## Computed values of c-axis Drude plasma energy and minimum optical phonon frequency for crystals that contain germanium

The table lists the c-axis Drude plasma energy and minimum optical phonon frequency of 6 crystals that contain germanium, as calculated with PBEsol in VASP 6.6.1.

| crystal | structure | c-axis Drude plasma energy (eV) | min. optical phonon at Γ (cm⁻¹) |
|---|---|---|---|
| Sc2GeS | R-3m | 2.4 | 189.26 |
| VSiGe | P4/nmm | 3.8 | 158.08 |
| WSiGe | P4/nmm | 3.1 | 124.65 |
| ZrVGe2 | P4/mmm | 3.4 | 76.25 |
| HfNbGe2 | P4/mmm | 4.8 | 65.96 |
| LaNi2Ge2 | I4/mmm | 5.2 | 25.19 |

- The table shows a tendency for the c-axis Drude plasma energy to be lower in crystals whose minimum optical phonon frequency is higher.
- An exception is found in VSiGe and WSiGe: although the minimum optical phonon frequency of VSiGe is higher (158.08 cm⁻¹ against 124.65 cm⁻¹), its c-axis Drude plasma energy is higher than that of WSiGe (3.8 eV against 3.1 eV).
- Among these crystals, the minimum optical phonon frequency of Sc2GeS is the highest, at 189.26 cm⁻¹. That of LaNi2Ge2 is the lowest, at 25.19 cm⁻¹.